## Band gap and mean nearest-neighbour distance of crystals of space group R3m

The band gap and mean nearest-neighbour distance shown for the following 9 crystals of space group R3m were obtained by calculation, with LDA as the method and VASP as the code. The column for mean atomic mass needs no calculation, since the formula determines it.

| crystal | band gap (eV) | mean nearest-neighbour distance (Å) | mean atomic mass (u) |
|---|---|---|---|
| Ga7AsP6 | 1.174 | 2.340 | 53.49 |
| Al7AsP6 | 1.132 | 2.361 | 32.12 |
| ZrSiC2 | 0.911 | 1.961 | 35.83 |
| In7AsP6 | 0.310 | 2.531 | 76.04 |
| Mg3BeHg3Te7 | 0.233 | 2.699 | 112.64 |
| Cd3HgTe3S | 0.167 | 2.634 | 119.08 |
| Ga4SbAs2P | 0.000 | 2.420 | 72.68 |
| La2CeIr9 | 0.000 | 2.731 | 178.99 |
| BiSbSe3 | 0.000 | 2.846 | 113.53 |

The band gap changes direction along the group series Al7AsP6 1.132 eV, Ga7AsP6 1.174 eV, In7AsP6 0.310 eV. In most cases, a crystal whose band gap is larger has a smaller mean nearest-neighbour distance. Compare Mg3BeHg3Te7 with Ga4SbAs2P: the band gap is 0.233 eV for Mg3BeHg3Te7 and 0.000 eV for Ga4SbAs2P, so Mg3BeHg3Te7 has the larger band gap. Its mean nearest-neighbour distance, however, is larger, 2.699 Å against 2.420 Å.